The table gives mean nearest-neighbour distance and density of 7 crystals of space group Pmmn that contain oxygen. These are calculated values, obtained with CHGNet 0.3.0 in the chgnet package. Mean atomic mass comes from the chemical formula, not from the calculations.

| crystal | mean atomic mass (u) | mean nearest-neighbour distance (Å) | density (g/cm³) |
|---|---|---|---|
| Li2VAlO4 | 19.5 | 1.882 | 3.164 |
| LiMnO2 | 23.5 | 1.989 | 4.014 |
| V2O5 | 26.0 | 1.729 | 3.283 |
| MgCu2O3 | 33.2 | 1.945 | 5.330 |
| Nb2O5 | 38.0 | 1.886 | 4.313 |
| ZrHfO4 | 55.6 | 2.076 | 8.015 |
| Ta2O5 | 63.1 | 1.911 | 7.401 |

Sorting by density roughly sorts by mean nearest-neighbour distance too. A higher density mostly means a larger mean nearest-neighbour distance. The trend fails for Ta2O5 and LiMnO2. Of the two, Ta2O5 has the higher density, at 7.401 g/cm³ against 4.014 g/cm³. Yet its mean nearest-neighbour distance of 1.911 Å is smaller than the 1.989 Å of LiMnO2.